**Volume per atom, formation energy and density of selected crystals that contain tantalum**

Below are 11 crystals that contain tantalum with their volume per atom, formation energy and density. The values come from PET-OMAD-S calculations in UPET 0.3.1. The mean atomic mass is fixed by the formula and is not an output of the calculations.

| crystal | structure | volume per atom (Å³) | formation energy (eV/atom) | density (g/cm³) | mean atomic mass (u) |
|---|---|---|---|---|---|
| Ta4Ge3C | Pm | 15.829 | 0.1218 | 12.51 | 119.2 |
| TaAgP2 | R-3m | 16.393 | -0.1786 | 8.88 | 87.7 |
| Ta5Sb4 | I4/m | 20.531 | -0.2029 | 12.51 | 154.6 |
| TaGe2 | P6_222 | 15.803 | -0.3231 | 11.43 | 108.7 |
| Ta2CN | P3m1 | 13.348 | -0.4641 | 12.06 | 97.0 |
| TiTaSi4 | P2/c | 14.069 | -0.6339 | 6.71 | 56.9 |
| HfTa3C2 | C2/m | 14.092 | -0.6573 | 14.64 | 124.2 |
| TaNbCN | I-4m2 | 10.724 | -0.9151 | 11.61 | 75.0 |
| Ta6CN2 | P312 | 13.246 | -0.9586 | 15.68 | 125.1 |
| HfTa7N8 | Cmmm | 10.555 | -1.1910 | 15.31 | 97.3 |
| Ta4N5 | I4/m | 11.006 | -1.3015 | 13.31 | 88.2 |

Of all the entries, Ta4Ge3C has the highest formation energy, at 0.1218 eV/atom. The lowest is that of Ta4N5, at -1.3015 eV/atom. On the whole, the volume per atom is larger where the formation energy is higher.

Compare Ta4Ge3C with Ta5Sb4: the formation energy is 0.1218 eV/atom and -0.2029 eV/atom respectively, so Ta4Ge3C has the higher formation energy, yet its volume per atom is smaller (15.829 Å³ against 20.531 Å³). Splitting the table, the 5 crystals that contain nitrogen average -0.9661 eV/atom in formation energy, while the others average -0.3123 eV/atom.